For 17 crystals of space group P4/mmm, the table shows the density and volume per atom. These were obtained from PBE calculations in VASP 6.6.1. The mean atomic mass follows directly from the formula. No calculation is needed for it.

```
crystal   density (g/cm³)  mean atomic mass (u)  volume per atom (Å³)
TaTlO4              10.70                    75                 11.62
TaWI                10.55                   164                 25.80
OsB2Sb3              9.05                    96                 17.64
LaTlO2               8.54                    94                 18.25
InSe3                6.60                    88                 22.13
BeCd2S2              5.08                    60                 19.46
CaLuH5               4.62                    31                 11.30
CrAl3N4              4.55                    24                  8.63
Sr2SeO               4.41                    68                 25.42
Sr2SO                3.97                    56                 23.37
TiSn5                3.60                   107                 49.27
Na3Rh                3.18                    43                 22.42
CaZrGe               3.16                    68                 35.69
Na5RuSO2             2.56                    31                 20.19
SrBeCl4              2.50                    40                 26.34
Ca3As                1.83                    49                 44.27
K                    0.78                    39                 83.67
```

In most cases, a larger volume per atom goes with a lower density. TaWI does not fit the pattern when set beside CrAl3N4. Its volume per atom is larger (25.80 Å³ against 8.63 Å³). Its density is higher (10.55 g/cm³ against 4.55 g/cm³). TaWI has the larger volume per atom, yet it is the denser of the two. The reason is the mean atomic mass, 164 u for TaWI and 24 u for CrAl3N4. The heavier atoms more than make up for the extra volume. Likewise, Sr2SeO has a larger volume per atom than Na5RuSO2 (25.42 Å³ and 20.19 Å³). Its density does not follow. It is higher, with 4.41 g/cm³ for Sr2SeO and 2.56 g/cm³ for Na5RuSO2. Sr2SeO is denser than Na5RuSO2, although its volume per atom is larger. Its atoms are heavier on average: 68 u against 31 u. This explains the difference, since density is mean atomic mass over volume per atom. TaWI and Sr2SeO have nearly the same volume per atom, 25.80 Å³ and 25.42 Å³. Their density differs clearly, 10.55 g/cm³ against 4.41 g/cm³. Of all crystals in the table, K has the largest volume per atom, at 83.67 Å³. The smallest volume per atom belongs to CrAl3N4, at 8.63 Å³. The volumes here come from PBE. They are usually slightly larger than measured, which makes the densities slightly too low.